Distance to the site's neighbours and substitution energy of nitrogen-doped crystals

The table lists the distance to the site's neighbours and substitution energy of 12 nitrogen-doped crystals, all calculated with SevenNet-0+D3(BJ) in SevenNet 0.13.0.

| crystal | crystal structure | defect | mean distance to neighbours (Å) | substitution energy (eV) |
|---|---|---|---|---|
| Sr2HfTiO6 | I4/m | N-doped, cell of 30 atoms | 1.9787 | 4.9 |
| HfSnSe2S2 | P3m1 | N-doped, cell of 24 atoms | 2.0848 | 1.2 |
| Cu2PHO5 | Pnnm | N-doped, cell of 36 atoms | 1.6296 | 3.7 |
| GeSn3O8 | Pmmm | N-doped, cell of 24 atoms | 2.0749 | 4.7 |
| TiSnSeS3 | P3m1 | N-doped, +1.6% biaxial strain in the (0001) plane, cell of 24 atoms | 2.1415 | 2.3 |
| Mg2Zn3O5 | C2/m | N-doped, cell of 30 atoms | 2.1030 | 4.1 |
| TaNbO5 | Pm | N-doped, cell of 28 atoms | 1.9915 | 4.9 |
| MgSiO3 | C2/m | N-doped, cell of 30 atoms | 1.6917 | 5.5 |
| SnS2 | CdI2 type | N-doped, cell of 27 atoms | 2.1281 | 2.4 |
| MgZnO2 | Cm | N-doped, cell of 32 atoms | 1.9970 | 5.0 |
| HgO | Pnma | N-doped, cell of 32 atoms | 2.1059 | 3.3 |
| LiNbO2 | P6_3/mmc | N-doped, cell of 32 atoms | 2.1099 | 2.9 |

The table shows a tendency for the distance to the site's neighbours to drop as the substitution energy rises. An exception appears between N-doped MgZnO2 (substitution energy 5.0 eV, distance to the site's neighbours 1.9970 Å) and N-doped Cu2PHO5 (substitution energy 3.7 eV, distance to the site's neighbours 1.6296 Å). The substitution energy is higher for N-doped MgZnO2, but its distance to the site's neighbours is larger. Crystals that contain tin (4 in the table) reach a mean distance to the site's neighbours of 2.1073 Å, compared with 1.9509 Å for the rest. Of all entries, N-doped TiSnSeS3 has the largest distance to the site's neighbours, 2.1415 Å, and N-doped Cu2PHO5 the smallest, 1.6296 Å. Energies below refer to neutral defects, with atoms added or removed by exchange with the pure elements.